**Results for crystals that contain cadmium: band gaps**

Using FLEUR with PBE, we computed the band gaps of 11 crystals that contain cadmium. The table gives the values. The structures used here had been relaxed beforehand with PBEsol. The column for mean atomic mass came from the formula alone, not from the calculations.

```
crystal         structure  mean atomic mass (u)  band gap (eV)
Cd2HgSe3             P3m1                 110.4          0.000
CdTe            rock salt                 120.0          0.000
MgCd                 Amm2                  68.4          0.000
HgCdSe2             P-4m2                 117.7          0.000
Zn2InCd3Pt2          I4mm                 121.6          0.000
Cd4Te2SeS              Pm                 102.0          0.185
MgCdS2             P4/mmm                  50.2          0.223
LiCdP        half-Heusler                  50.1          0.742
MgCd3Se2S2           P3m1                  72.9          1.074
ZnIn4CdO8           F-43m                  54.6          1.175
Zn2CdS3              P3m1                  56.6          1.520
```

The mean atomic mass and the band gap mostly moved in opposite directions: where the mean atomic mass was higher, the band gap was usually smaller. Zn2CdS3 and LiCdP went against the tendency. The mean atomic mass was higher for Zn2CdS3 (56.6 u) than for LiCdP (50.1 u), while the band gap of Zn2CdS3 (1.520 eV) was larger than that of LiCdP (0.742 eV). Averaged over the 3 crystals that contain zinc, the band gap was 0.898 eV. For the remaining crystals the mean was 0.278 eV.